Notes on crystals of three elements: heat capacities at 300 K

The following 9 crystals of three elements were calculated with PBEsol. The program was VASP. The table shows their heat capacities at 300 K. The mean atomic mass in the table was not computed. It is fixed by the chemical formula.

```
crystal	structure	mean atomic mass (u)	isobaric heat capacity at 300 K (J/(K·mol of atoms))
Y2BiAs	P4/mmm	115.43	24.7
Zr3TiH8	I4/mmm	27.47	9.8
CdGeN2	R-3m	53.26	20.6
KLiSe	P4/nmm	41.67	23.9
LaY3S4	Pm-3m	66.73	23.7
ZrInCu2	Heusler	83.28	24.7
LaAuSb2	P4/nmm	144.85	25.3
La2AsP	P4/mmm	95.93	24.1
BNO4	I-4	14.80	12.7
```

Crystals with a higher heat capacity at 300 K tend to have a higher mean atomic mass as well. The rule is not strict. Compare KLiSe and CdGeN2. The heat capacity at 300 K of KLiSe is higher, at 23.9 J/(K·mol of atoms) against 20.6 J/(K·mol of atoms). Yet its mean atomic mass is lower: 41.67 u against 53.26 u. Consider the 3 crystals that contain lanthanum. Their mean heat capacity at 300 K is 24.4 J/(K·mol of atoms). The remaining crystals average 19.4 J/(K·mol of atoms).